Sheets that contain selenium, calculated electron affinity and minimum direct gap

Calculated values (rev-vdW-DF2, VASP 6.6.1) of the electron affinity and minimum direct gap are listed for 16 sheets that contain selenium. Structural relaxation was done separately, with PBE+D3(BJ).

```
crystal            form  electron affinity (eV)  minimum direct gap (eV)
W2SeS3     single layer                     3.9                    1.817
WMoSe2S2   single layer                     3.9                    1.735
Mo2SeS3    single layer                     4.2                    1.703
MoSeS      single layer                     4.1                    1.680
GeAsSe         2 layers                     4.2                    1.669
InSe       single layer                     4.6                    1.639
MoSe2      single layer                     4.0                    1.558
HfSe2          2 layers                     5.2                    1.374
WMoSe4         2 layers                     4.1                    1.311
ReSeS          2 layers                     4.2                    1.310
Zr2HfSe6       2 layers                     5.4                    1.107
GaSe           4 layers                     4.4                    1.064
Bi2Te2Se       2 layers                     4.8                    0.542
ZrHf2Se6       2 layers                     5.3                    0.462
ZrHf3Se7S      2 layers                     5.3                    0.402
GeSnSe4    single layer                     5.7                    0.351
```

In most cases, the crystal with the larger minimum direct gap has the smaller electron affinity. This does not hold for Mo2SeS3 and MoSe2. The minimum direct gap of Mo2SeS3, 1.703 eV, exceeds the 1.558 eV of MoSe2, but the electron affinity of Mo2SeS3 is larger: 4.2 eV against 4.0 eV. InSe and WMoSe4 also depart from the tendency: the minimum direct gap of InSe, 1.639 eV, is larger than that of WMoSe4, 1.311 eV, but the electron affinity of InSe, 4.6 eV, is larger than that of WMoSe4, 4.1 eV. Mean minimum direct gap: 0.657 eV for the 3 crystals that contain zirconium, 1.366 eV for the rest.